### Crystals that contain gallium and their calculated density and mean nearest-neighbour distance

Calculated values of the density and mean nearest-neighbour distance are reported for 8 crystals that contain gallium. ABINIT 10.8.3 was used throughout, with PBE as the method. No calculation is involved in the mean atomic mass, which is fixed by the formula of each compound.

```
crystal      structure  density (g/cm³)  mean nearest-neighbour distance (Å)  mean atomic mass (u)
GaB5P6              Cm             3.27                                1.999                 25.80
GaInAsP            R3m             4.80                                2.462                 72.61
GaInCu2O4        P-3m1             6.09                                1.922                 46.95
GaAlN2             R3m             4.61                                1.919                 31.18
Ga2O3              R3m             5.84                                1.970                 37.49
GaCuS2           I-42d             4.27                                2.315                 49.35
Ga5InN6             Cm             6.08                                1.980                 45.62
AlGa3In2As6         C2             4.96                                2.522                 76.28
```

Of all entries, AlGa3In2As6 shows the largest mean nearest-neighbour distance (2.522 Å) and GaAlN2 the smallest (1.919 Å). A larger mean nearest-neighbour distance is generally accompanied by a higher mean atomic mass, although the trend is not strict. An exception is found for GaB5P6 and GaInCu2O4. The mean nearest-neighbour distance of GaB5P6 is larger (1.999 Å against 1.922 Å), yet its mean atomic mass is lower (25.80 u against 46.95 u).